Crystals that contain lutetium: computed effective hole mass and refractive index

This entry collects effective hole mass and refractive index of 8 crystals that contain lutetium, each obtained with r2SCAN in the unnamed plane-wave code.

```
crystal   structure  hole mass (mₑ)  long-wavelength refractive index
LuYIn2O6       Imm2           1.337                               2.0
Lu2O3         P-3m1           0.938                               2.1
LuTaO4       Cmc2_1           1.861                               2.1
LuY3O6           Cm           0.969                               2.0
Lu4S5O           C2           0.994                               2.4
LuYSc2O6       Imm2           1.154                               2.1
Lu2S3          R-3c           0.550                               2.4
Lu2SO2         Ima2           1.725                               2.2
```

The effective hole mass of LuTaO4, 1.861 mₑ, is the largest effective hole mass listed, while that of Lu2S3, 0.550 mₑ, is the smallest effective hole mass. In this set, refractive indices and effective hole masses vary without any clear connection.